For 6 crystals that contain tellurium, the elastic constant C44, elastic constant C12, Young's modulus and Fermi velocity were calculated with PBEsol in CP2K and are given in the table.

| crystal | C44 (GPa) | C12 (GPa) | Young's modulus (GPa) | mean Fermi velocity (×10⁵ m/s) |
|---|---|---|---|---|
| AlAgTe2 (P3m1) | 10.0 | 41.2 | 42.57 | 3.03 |
| CdPbTe2 (R-3m) | 26.6 | 34.5 | 54.82 | 5.38 |
| RhTe (NiAs type) | 34.7 | 113.6 | 103.18 | 5.54 |
| CuGeTeSe (P4/mmm) | 23.3 | 73.8 | 91.13 | 6.10 |
| LaTe (rock salt) | 6.7 | 12.6 | 59.36 | 8.33 |
| PtGeTeSe (P4/mmm) | 23.2 | 114.8 | 113.52 | 9.96 |

Of all entries, PtGeTeSe has the highest elastic constant C12, at 114.8 GPa, and LaTe the lowest, at 12.6 GPa. On the whole, sorting by elastic constant C12 also sorts by Young's modulus, with some departures. AlAgTe2 goes against this: its elastic constant C12 is higher than that of LaTe (41.2 GPa against 12.6 GPa), yet its Young's modulus is lower (42.57 GPa against 59.36 GPa).